Calculated longitudinal speed of sound, elastic constant C44, transverse speed of sound and minimum direct gap of crystals that contain platinum

Calculations with PBE in SIESTA supply the longitudinal speed of sound, elastic constant C44, transverse speed of sound and minimum direct gap of the 7 crystals that contain platinum shown below.

| crystal | longitudinal speed of sound (km/s) | C44 (GPa) | transverse speed of sound (km/s) | minimum direct gap (eV) |
|---|---|---|---|---|
| TiPtSi (half-Heusler) | 5.51 | 93.47 | 2.8 | 1.7 |
| PtP2 (Pa-3) | 6.23 | 98.03 | 3.7 | 1.5 |
| HfPtSi (half-Heusler) | 4.69 | 83.68 | 2.4 | 2.1 |
| ZrPtSn (half-Heusler) | 4.62 | 68.31 | 2.5 | 1.6 |
| CdPtCl6 (R-3) | 3.52 | 17.19 | 1.8 | 1.3 |
| Li2PtH4 (I4/mmm) | 3.14 | 8.58 | 1.7 | 2.2 |
| TiPtGe (half-Heusler) | 4.85 | 73.89 | 2.4 | 1.7 |

The transverse speed of sound generally increases with the longitudinal speed of sound. Where the longitudinal speed of sound is higher, the transverse speed of sound is for the most part higher too. Compare TiPtGe and ZrPtSn: the longitudinal speed of sound is higher for TiPtGe (4.85 km/s against 4.62 km/s), whereas the transverse speed of sound of TiPtGe is lower (2.4 km/s against 2.5 km/s). This does not follow the tendency. The values of transverse speed of sound lie between 1.7 km/s, found for Li2PtH4, and 3.7 km/s, found for PtP2.